Computed effective electron mass and effective hole mass of single layers

The table lists effective electron mass and effective hole mass for 10 single layers, calculated at the revTPSS level with VASP 6.6.1. Geometries come from an earlier relaxation with PBEsol.

```
crystal      electron mass (mₑ)  hole mass (mₑ)
GeSe                      0.171            0.11
Hf2Se3S                   0.321            0.18
As2Se3                    0.953            0.38
As2Se2S                   0.828            0.39
As4Se3S3                  0.892            0.51
As4SeS5                   0.790            0.53
As2S3                     0.869            0.62
AlGa2In3Se6               0.194            2.70
GaInSe2                   0.181            2.73
AlInSe2                   0.596            3.10
```

No clear trend links the effective electron mass to the effective hole mass for these crystals. The 3 crystals that contain indium have a mean effective hole mass of 2.84 mₑ, against 0.39 mₑ for the rest.